**Crystals that contain phosphorus: elastic constant C44, elastic constant C11 and estimated Vickers hardness**

The table lists the elastic constant C44, elastic constant C11 and estimated Vickers hardness of 10 crystals that contain phosphorus, calculated with MACE-MPA-0 in MACE 0.3.16. Calculations of this kind do not show whether all of these crystals can be made, and some exist only on paper.

```
crystal            C44 (GPa)  C11 (GPa)  estimated Vickers hardness (GPa)
B4PN3 (P-43m)          139.4     308.98                             15.52
Ga3AsP2 (I-4m2)         52.1     139.58                              6.32
Al4As3P (I-42m)         51.9     121.71                              5.82
AlGaIn2P4 (P-42m)       49.5     115.67                              5.76
Ga2SbP (P-4m2)          46.3     103.51                              4.86
AlP (Pa-3)              41.0     137.46                              6.18
AlGa2P3 (P3m1)          36.9     149.60                              6.31
GaBSbP (P3m1)           33.1     145.52                              6.31
GaIn6P7 (R3)            26.4     116.85                              4.55
AlIn5As2P4 (P3m1)       24.3     102.10                              4.09
```

As a rule, a higher elastic constant C11 goes with a higher estimated Vickers hardness in this table. Compare AlGa2P3 and Ga3AsP2: the elastic constant C11 is 149.60 GPa against 139.58 GPa, the estimated Vickers hardness 6.31 GPa against 6.32 GPa, so AlGa2P3 combines a higher elastic constant C11 with an estimated Vickers hardness that is lower.